## Computed mean nearest-neighbour distances for crystals of space group I4/m

Here we summarize PBEsol calculations in VASP of the mean nearest-neighbour distances for 11 crystals of space group I4/m. Only the mean atomic mass is not a calculated result. It is obtained from the chemical formula.

| crystal | mean atomic mass (u) | mean nearest-neighbour distance (Å) |
|---|---|---|
| CrNi4 | 57.35 | 2.4318 |
| CuWPb2Se6 | 113.56 | 2.5815 |
| Cu4Mo | 70.03 | 2.4908 |
| Ag4Mo | 105.49 | 2.8312 |
| Nb4C5 | 47.96 | 2.1498 |
| ZrTa4 | 163.00 | 2.8485 |
| NiO2 | 30.23 | 1.8420 |
| Sr2NbRuO6 | 46.52 | 2.1107 |
| TaAg4 | 122.49 | 2.8161 |
| Au4Mo | 176.77 | 2.8170 |
| Sc2ZnGeO6 | 32.39 | 1.9203 |

The mean nearest-neighbour distance spans from 1.8420 Å for NiO2 to 2.8485 Å for ZrTa4. As a rule, the mean nearest-neighbour distance is larger where the mean atomic mass is higher, with some exceptions.

Compare TaAg4 and Ag4Mo. The mean atomic mass is higher for TaAg4 (122.49 u against 105.49 u), but the mean nearest-neighbour distance of TaAg4 is smaller (2.8161 Å against 2.8312 Å), contrary to the trend. Along Cu4Mo 2.4908 Å, Ag4Mo 2.8312 Å, Au4Mo 2.8170 Å, where one element moves down its group, the mean nearest-neighbour distance shows no steady trend.